Calculated transverse speed of sound and mean nearest-neighbour distance for crystals of space group Fm-3m

The table lists the transverse speed of sound and mean nearest-neighbour distance of 13 crystals of space group Fm-3m, calculated with SevenNet-0 in SevenNet 0.13.0.

| crystal | transverse speed of sound (km/s) | mean nearest-neighbour distance (Å) |
|---|---|---|
| Ca2TiMnO6 | 4.46 | 2.0653 |
| Sr2TiNbO6 | 3.83 | 2.1629 |
| Ba2NbAlO6 | 3.61 | 2.1719 |
| Sr2TiTaO6 | 3.51 | 2.1724 |
| In6IrSn2O8 | 1.66 | 2.1772 |
| Ba2TiTaO6 | 3.31 | 2.2075 |
| Ba2RuSnO6 | 3.03 | 2.2272 |
| Ba2HfTaO6 | 2.97 | 2.2395 |
| Ba2ZrTaO6 | 3.18 | 2.2396 |
| BaCaHf2O6 | 3.65 | 2.2498 |
| La2VCuS6 | 2.02 | 2.4903 |
| Li3As | 2.68 | 2.6502 |
| HfNbIr6 | 1.77 | 2.7884 |

The highest transverse speed of sound is found for Ca2TiMnO6 and the lowest for In6IrSn2O8, with 4.46 km/s and 1.66 km/s. In most cases, a crystal with a larger mean nearest-neighbour distance has a lower transverse speed of sound. BaCaHf2O6 has a larger mean nearest-neighbour distance than In6IrSn2O8 (2.2498 Å against 2.1772 Å). Its transverse speed of sound, at 3.65 km/s, is nevertheless higher than the 1.66 km/s of In6IrSn2O8. The series Ba2TiTaO6 3.31 km/s, Ba2ZrTaO6 3.18 km/s, Ba2HfTaO6 2.97 km/s changes a single element down its group, and the transverse speed of sound decreases throughout.